The table below lists the electronic permittivity, birefringence and elastic constant C12 of 11 crystals that contain calcium, all calculated with LDA in VASP 6.6.1.

| crystal | structure | electronic relative permittivity | birefringence, extraordinary less ordinary index | C12 (GPa) |
|---|---|---|---|---|
| Ca2MgO3 | P-3m1 | 3.751 | -0.0041 | 88 |
| CaO | rock salt | 3.879 | 0.0000 | 63 |
| CaMgFeH6 | F-43m | 5.575 | 0.0000 | 34 |
| Ca2ZnO3 | P-3m1 | 4.290 | -0.0426 | 127 |
| Ca2TiSnO6 | P4/mmm | 4.966 | -0.0270 | 153 |
| CaTe | rock salt | 7.108 | 0.0000 | 14 |
| SrCaO2 | R-3m | 3.915 | 0.0023 | 66 |
| SrCaS2 | R-3m | 5.217 | 0.0050 | 32 |
| CaZrO3 | P3m1 | 4.671 | -0.0674 | 182 |
| CaSe | rock salt | 6.028 | 0.0000 | 20 |
| BaCaCl2F2 | P4mm | 3.229 | -0.0195 | 37 |

Among these crystals, CaZrO3 has the highest elastic constant C12, at 182 GPa, while CaTe has the lowest, at 14 GPa. Crystals with a higher birefringence tend to have a lower elastic constant C12. Not every pair follows this pattern. Although SrCaO2 has a higher birefringence than CaMgFeH6, 0.0023 versus 0.0000, its elastic constant C12 of 66 GPa is higher than that of CaMgFeH6, which is 34 GPa. A second exception concerns SrCaS2 and CaTe. Although SrCaS2 has the higher birefringence (0.0050 against 0.0000), its elastic constant C12 is higher than that of CaTe (32 GPa against 14 GPa). The mean elastic constant C12 is 113 GPa among the 6 crystals that contain oxygen and 27 GPa among the remaining ones.